### Computed distance to the site's neighbours, substitution energy and density of states near the Fermi level for a set of bromine-doped crystals

I calculated the distance to the site's neighbours, substitution energy and density of states near the Fermi level of 10 bromine-doped crystals with r2SCAN+D3(BJ), using VASP, and the values are collected below.

```json
[
  {"crystal": "TaS2", "crystal structure": "R-3m", "defect": "Br-doped, cell of 24 atoms", "mean distance to neighbours (Å)": 2.74, "substitution energy (eV)": 0.225, "DOS within 0.4 eV of the Fermi level (states/eV per atom)": 0.5},
  {"crystal": "TaMo3Se8", "crystal structure": "P-6m2", "defect": "Br-doped, cell of 36 atoms", "mean distance to neighbours (Å)": 2.63, "substitution energy (eV)": 1.001, "DOS within 0.4 eV of the Fermi level (states/eV per atom)": 0.4},
  {"crystal": "TaWS4", "crystal structure": "P-3m1", "defect": "Br-doped, cell of 36 atoms", "mean distance to neighbours (Å)": 2.65, "substitution energy (eV)": -0.037, "DOS within 0.4 eV of the Fermi level (states/eV per atom)": 0.3},
  {"crystal": "Ta2CuS4", "crystal structure": "P3m1", "defect": "Br-doped, cell of 28 atoms", "mean distance to neighbours (Å)": 2.29, "substitution energy (eV)": 1.132, "DOS within 0.4 eV of the Fermi level (states/eV per atom)": 0.3},
  {"crystal": "MoTeSe", "crystal structure": "Pm", "defect": "Br-doped, cell of 24 atoms", "mean distance to neighbours (Å)": 2.72, "substitution energy (eV)": -0.355, "DOS within 0.4 eV of the Fermi level (states/eV per atom)": 0.3},
  {"crystal": "NbW3Se6S2", "crystal structure": "P3m1", "defect": "Br-doped, cell of 36 atoms", "mean distance to neighbours (Å)": 2.63, "substitution energy (eV)": 1.018, "DOS within 0.4 eV of the Fermi level (states/eV per atom)": 0.3},
  {"crystal": "HfTe2", "crystal structure": "CdI2 type", "defect": "Br-doped, cell of 27 atoms", "mean distance to neighbours (Å)": 2.84, "substitution energy (eV)": -0.745, "DOS within 0.4 eV of the Fermi level (states/eV per atom)": 0.3},
  {"crystal": "TaMoTe2Se2", "crystal structure": "P3m1", "defect": "Br-doped, cell of 24 atoms", "mean distance to neighbours (Å)": 2.71, "substitution energy (eV)": -1.329, "DOS within 0.4 eV of the Fermi level (states/eV per atom)": 0.2},
  {"crystal": "HfSiTe", "crystal structure": "P4/nmm", "defect": "Br-doped, cell of 24 atoms", "mean distance to neighbours (Å)": 2.87, "substitution energy (eV)": -0.664, "DOS within 0.4 eV of the Fermi level (states/eV per atom)": 0.2},
  {"crystal": "TaSn2SeS5", "crystal structure": "P3m1", "defect": "Br-doped, cell of 36 atoms", "mean distance to neighbours (Å)": 2.83, "substitution energy (eV)": -0.319, "DOS within 0.4 eV of the Fermi level (states/eV per atom)": 0.2}
]
```

At the top of the range in distance to the site's neighbours is Br-doped HfSiTe with 2.87 Å, at the bottom Br-doped Ta2CuS4 with 2.29 Å. The distance to the site's neighbours and the substitution energy tend to run against each other: a larger distance to the site's neighbours mostly comes with a lower substitution energy. Br-doped TaSn2SeS5 and Br-doped TaMoTe2Se2 go against this. Br-doped TaSn2SeS5 has the larger distance to the site's neighbours of the two (2.83 Å against 2.71 Å), but its substitution energy of -0.319 eV is higher than the -1.329 eV of Br-doped TaMoTe2Se2. The mean distance to the site's neighbours is 2.79 Å for the 4 crystals that contain tellurium and 2.63 Å for the remaining ones. The distance to the site's neighbours hardly separates Br-doped TaMo3Se8 (2.63 Å) from Br-doped TaWS4 (2.65 Å), but the substitution energy does, at 1.001 eV and -0.037 eV.